I ran PET-OMat-S calculations in UPET for 15 crystals of space group R-3, and the table gives the shear modulus and elastic constant C33 that came out of them. The mean atomic mass is given by the formula and does not depend on the calculations.

\begin{tabular}{lrrr}
\hline
crystal & shear modulus (GPa) & mean atomic mass (u) & C33 (GPa) \\
\hline
La3Ni2 & 6.8 & 106.8 & 57 \\
ScAlBr6 & 20.1 & 68.9 & 62 \\
NiWF6 & 20.4 & 44.6 & 68 \\
Al10CuMo & 30.4 & 35.8 & 202 \\
Al10CuW & 30.7 & 43.1 & 202 \\
HfPdO3 & 46.6 & 66.6 & 168 \\
AgPO3 & 48.1 & 37.4 & 139 \\
Li8TaO6 & 53.0 & 22.2 & 162 \\
TaAl10Co & 54.1 & 42.5 & 201 \\
NbAl10Co & 54.4 & 35.1 & 200 \\
ZnNiC2O6 & 60.4 & 24.4 & 155 \\
Mn3RuTe8 & 70.3 & 107.2 & 161 \\
Zr3CN & 95.0 & 59.9 & 324 \\
Hf3CN & 109.3 & 112.3 & 364 \\
Ti3CN & 112.2 & 33.9 & 368 \\
\hline
\end{tabular}

Crystals with a higher elastic constant C33 mostly have a higher shear modulus as well. The tendency does not hold for Al10CuMo and ZnNiC2O6. The elastic constant C33 of Al10CuMo is 202 GPa and that of ZnNiC2O6 is 155 GPa, but the shear modulus of Al10CuMo, 30.4 GPa, is lower than the 60.4 GPa of ZnNiC2O6. The tendency is likewise broken by Al10CuW and Mn3RuTe8: the elastic constant C33 is higher for Al10CuW (202 GPa) than for Mn3RuTe8 (161 GPa), but the shear modulus is lower for Al10CuW (30.7 GPa) than for Mn3RuTe8 (70.3 GPa). Going down a group does not change the shear modulus in one direction here: Ti3CN 112.2 GPa, Zr3CN 95.0 GPa, Hf3CN 109.3 GPa. I find the highest shear modulus for Ti3CN, 112.2 GPa, and the lowest for La3Ni2, 6.8 GPa. If I take the 3 crystals that contain nitrogen, their shear moduli average 105.5 GPa. For the rest of the table the average is 41.3 GPa.